This table collects calculated band gaps for 10 crystals that contain selenium, obtained with PBEsol as implemented in GPAW. Before these calculations, all structures had been relaxed with LDA. No calculation is needed for the mean atomic mass, which is determined by the formula.

| crystal | structure | mean atomic mass (u) | band gap (eV) |
|---|---|---|---|
| TaNbV2Se8 | C2/m | 84.0 | 0.00 |
| MgZn3Hg2Se6 | P31m | 91.3 | 0.59 |
| Bi2Se3 | Pnma | 131.0 | 0.85 |
| Mg3SeS2 | P-3m1 | 36.0 | 1.98 |
| Ti2Ge2SeS | P4mm | 58.7 | 0.00 |
| GaCu2BSe4 | I-4 | 65.4 | 1.04 |
| Zn3SeC | Pmmm | 57.4 | 0.00 |
| Ge2SnTe2Se | P3m1 | 99.7 | 0.28 |
| LaSe | rock salt | 108.9 | 0.00 |
| FeHSe2 | Pnnm | 53.7 | 0.00 |

Between mean atomic mass and band gap, the table shows no evident trend.

Calculations of this kind do not show whether all of these crystals can be made. Some of them exist only on paper.